### Table of longitudinal speed of sound, transverse speed of sound and minimum optical phonon frequency for crystals of space group P3m1

Below are the longitudinal speed of sound, transverse speed of sound and minimum optical phonon frequency of 19 crystals of space group P3m1. Every value was computed with LDA using SIESTA.

| crystal | longitudinal speed of sound (km/s) | transverse speed of sound (km/s) | min. optical phonon at Γ (cm⁻¹) |
|---|---|---|---|
| B2PN | 12.4 | 7.9 | 269 |
| MgBeO2 | 8.8 | 4.3 | 224 |
| NaLi5P2 | 7.1 | 4.4 | 118 |
| Si5Sn | 6.6 | 3.7 | 66 |
| NaLi5As2 | 5.4 | 3.3 | 79 |
| ZnCdO2 | 5.1 | 1.9 | 60 |
| Mg3Te2Se | 4.0 | 1.9 | 34 |
| Ga2InSb3 | 3.9 | 2.1 | 33 |
| Cd2HgSeS2 | 3.7 | 1.5 | 13 |
| ZnCdHgSe3 | 3.6 | 1.4 | 13 |
| MgCdHgSe3 | 3.5 | 1.5 | 23 |
| Pb3TeSeS | 3.5 | 2.0 | 52 |
| Zn2AsBr | 3.4 | 1.6 | 32 |
| CdHgSeS | 3.4 | 1.3 | 18 |
| ZnCdHgTe3 | 3.4 | 1.6 | 22 |
| LiInSe2 | 3.4 | 1.7 | 40 |
| MgCdHgTe3 | 3.2 | 1.5 | 19 |
| Hg3SeS2 | 3.2 | 1.2 | 13 |
| MgZnAsI | 3.0 | 1.1 | 26 |

There is a general tendency here: where the transverse speed of sound is higher, the minimum optical phonon frequency is usually higher as well. This does not hold for Cd2HgSeS2 and MgZnAsI. The transverse speed of sound of Cd2HgSeS2 is higher (1.5 km/s against 1.1 km/s), but its minimum optical phonon frequency of 13 cm⁻¹ is lower than the 26 cm⁻¹ of MgZnAsI. Averaged over the 7 entries that contain mercury, the minimum optical phonon frequency comes to 17 cm⁻¹, against 86 cm⁻¹ for the remaining crystals.